## A comparison of degree of spin polarisation near the Fermi level, net spin moment per atom and density of states near the Fermi level across crystals that contain ruthenium

Calculations with LDA in SIESTA provide the degree of spin polarisation near the Fermi level, net spin moment per atom and density of states near the Fermi level of 11 crystals that contain ruthenium, which are set out in the table below. The calculations start from crystal structures that had already been relaxed with PBE. The mean atomic mass requires no calculation, since it is fixed by the chemical formula alone.

| crystal | structure | degree of spin polarisation (%) | net moment per atom (μB) | mean atomic mass (u) | DOS within 0.2 eV of the Fermi level (states/eV per atom) |
|---|---|---|---|---|---|
| Sr2TiRuO6 | I4/m | 27 | 0.18 | 42.0 | 0.4 |
| Sr2TiRuO6 | P4/mmm | 9 | 0.00 | 42.0 | 0.4 |
| SrRuO3 | cubic perovskite | 13 | 0.23 | 47.3 | 0.8 |
| BaCaRu2O6 | Imm2 | 2 | 0.26 | 47.6 | 0.8 |
| Sr2RuSnO6 | I4/m | 97 | 0.20 | 49.1 | 0.5 |
| Sr2RuSnO6 | Fm-3m | 77 | 0.20 | 49.1 | 0.5 |
| Sr2HfRuO6 | C2/m | 81 | 0.20 | 55.1 | 0.3 |
| SrRuS3 | cubic perovskite | 1 | 0.41 | 57.0 | 1.1 |
| FeRuBi2O6 | R3 | 28 | 0.39 | 67.1 | 0.7 |
| NbRuPb2O6 | P4/mmm | 22 | 0.09 | 70.4 | 0.4 |
| Fe2Ni3Pd2Ru | Pmm2 | 5 | 1.05 | 75.2 | 1.2 |

Looking across the table, the density of states near the Fermi level is mostly higher where the net spin moment per atom is larger, even if this does not hold for every pair of crystals. The comparison between Sr2HfRuO6 and Sr2TiRuO6 (I4/m) does not fit this picture. The net spin moment per atom of Sr2HfRuO6 is 0.20 μB, larger than the 0.18 μB of Sr2TiRuO6 (I4/m), but the density of states near the Fermi level of Sr2HfRuO6 is lower, at 0.3 states/eV per atom compared with 0.4 states/eV per atom. Of all the crystals listed, Fe2Ni3Pd2Ru shows the largest net spin moment per atom (1.05 μB), while the smallest net spin moment per atom belongs to Sr2TiRuO6 (P4/mmm) (0.00 μB). For the 7 crystals that contain strontium, the net spin moment per atom averages 0.20 μB, whereas for the remaining crystals it averages 0.45 μB.